Drude plasma energy, volume per atom, density and density of states near the Fermi level for a set of crystals of two elements

This table holds calculated Drude plasma energy, volume per atom, density and density of states near the Fermi level for 7 crystals of two elements. The calculations were done in VASP at the SOGGA level.

| crystal | Drude plasma energy (eV) | volume per atom (Å³) | density (g/cm³) | DOS within 0.2 eV of the Fermi level (states/eV per atom) |
|---|---|---|---|---|
| Nb3Mo (Fm-3m) | 8.805 | 16.687 | 9.3 | 1.04 |
| Nb3Ru (Fm-3m) | 5.950 | 16.102 | 9.8 | 0.55 |
| TaNb3 (Fm-3m) | 9.173 | 17.420 | 11.0 | 1.42 |
| Nb3W (Fm-3m) | 8.775 | 16.798 | 11.4 | 1.05 |
| AgPt (P4/nmm) | 6.109 | 15.480 | 16.2 | 0.88 |
| PtRh (P4/nmm) | 7.689 | 14.100 | 17.5 | 1.61 |
| PtRu (P4/nmm) | 7.597 | 14.004 | 17.6 | 0.84 |

If one sorts the crystals by density of states near the Fermi level, the Drude plasma energy mostly increases along with it: a higher density of states near the Fermi level tends to come with a higher Drude plasma energy. The tendency does not hold for PtRh and Nb3Mo. With 1.61 states/eV per atom against 1.04 states/eV per atom, PtRh has the higher density of states near the Fermi level, but with 7.689 eV against 8.805 eV, its Drude plasma energy is lower.